Band gaps of crystals of space group P-6m2 that contain nitrogen

The table below lists band gaps for 6 crystals of space group P-6m2 that contain nitrogen, calculated with LDA in FLEUR MaX-R8.1. Before the calculations, each structure was relaxed with r2SCAN+D3(BJ). Mean atomic mass comes directly from the chemical formula, not from the calculations.

```
crystal,band gap (eV),mean atomic mass (u)
InBPN,0.4,42.7
GaBAsN,0.2,42.4
GaBPN,0.8,31.4
ZnSiN2,0.0,30.4
AlBPN,0.7,20.7
B2PN,0.4,16.7
```

No clear link between band gap and mean atomic mass appears in these data.

LDA usually gives band gaps that are smaller than those measured.